We calculated the distance to the site's neighbours and change in volume per atom of 10 point defects in crystals that contain iridium with PET-OMAD-S, using UPET. The table collects the results.

<table>
<tr><th>crystal</th><th>crystal structure</th><th>defect</th><th>mean distance to neighbours (Å)</th><th>change in volume (%)</th></tr>
<tr><td>PtIrMo6</td><td>Pm-3</td><td>Cu-doped, cell of 32 atoms</td><td>2.7221</td><td>−0.71</td></tr>
<tr><td>KLaIrO4</td><td>I4mm</td><td>12.5% N</td><td>1.9386</td><td>0.09</td></tr>
<tr><td>PdPtIr2Si4</td><td>Pm</td><td>25% In</td><td>2.7256</td><td>8.21</td></tr>
<tr><td>Rh2Ir</td><td>CdI2 type</td><td>25% Ag, −1.6% biaxial strain in the (0001) plane</td><td>2.7005</td><td>0.55</td></tr>
<tr><td>Al3Rh2Ir</td><td>Cmmm</td><td>Cd-doped, cell of 24 atoms</td><td>2.6691</td><td>1.88</td></tr>
<tr><td>IrO2</td><td>rutile</td><td>12.5% Se</td><td>2.0222</td><td>1.03</td></tr>
<tr><td>LiGa2Ir</td><td>Heusler</td><td>Si-doped, cell of 32 atoms</td><td>2.5438</td><td>−0.53</td></tr>
<tr><td>Ni2Ir3RuSi3</td><td>P3m1</td><td>Al-doped, cell of 36 atoms</td><td>2.6180</td><td>0.61</td></tr>
<tr><td>LaIr2As2</td><td>P4/nmm</td><td>Ge-doped, cell of 30 atoms</td><td>2.5305</td><td>0.04</td></tr>
<tr><td>TiZnIr2</td><td>Heusler</td><td>12.5% W</td><td>2.6151</td><td>0.58</td></tr>
</table>

- The change in volume per atom ranges from −0.71 % for Cu-doped PtIrMo6 up to 8.21 % for PdPtIr2Si4 with 25% In.
- Sorting by distance to the site's neighbours does not bring the change in volume per atom into any clear order.
- Cu-doped PtIrMo6 and PdPtIr2Si4 with 25% In have nearly the same distance to the site's neighbours, 2.7221 Å and 2.7256 Å, but clearly different changes in volume per atom: −0.71 % against 8.21 %.